### The maximum gap near the Fermi level and maximum atomic spin moment of point defects in crystals that contain oxygen

We calculated the maximum gap near the Fermi level and maximum atomic spin moment of 8 point defects in crystals that contain oxygen with HSE03 in the unnamed plane-wave code. The table reports the results. The calculations start from structures relaxed with another method, PBE.

\begin{tabular}{lrrrr}
\hline
crystal & crystal structure & defect & max. gap near the Fermi level (eV) & max. spin moment of an atom (μB) \\
\hline
HfGeO4 & I4\_1/a & Nb-doped, cell of 24 atoms & 3.29 & 0.430 \\
Li2TaNbO6 & R3 & Ta vacancy, cell of 39 atoms & 1.54 & 0.921 \\
KBa3Ru2O9 & P6\_3/mmc & O vacancy (6-fold site), cell of 29 atoms & 0.86 & 1.321 \\
LiTaO3 & R3c & Li-on-Ta antisite, cell of 40 atoms & 1.95 & 0.808 \\
Mg2SiGeO6 & R3 & Mg-on-Si antisite, cell of 40 atoms & 5.31 & 0.253 \\
Li4SiO4 & P-1 & N-doped, cell of 36 atoms & 3.11 & 0.522 \\
Mg2SnO4 & Imma & Al-doped, cell of 28 atoms & 3.51 & 0.303 \\
BiPO5 & Cc & Ge-doped, cell of 42 atoms & 2.19 & 0.127 \\
\hline
\end{tabular}

Of all crystals in the table, the Mg-on-Si antisite in Mg2SiGeO6 has the largest maximum gap near the Fermi level, at 5.31 eV. The smallest maximum gap near the Fermi level belongs to the O vacancy in KBa3Ru2O9, at 0.86 eV. On the whole, the crystals with the larger maximum gap near the Fermi level are those with the smaller maximum atomic spin moment. Nb-doped HfGeO4 and Ge-doped BiPO5 form an exception. The maximum gap near the Fermi level of Nb-doped HfGeO4 (3.29 eV) is larger than that of Ge-doped BiPO5 (2.19 eV). Even so, the maximum atomic spin moment of Nb-doped HfGeO4 (0.430 μB) is larger than that of Ge-doped BiPO5 (0.127 μB).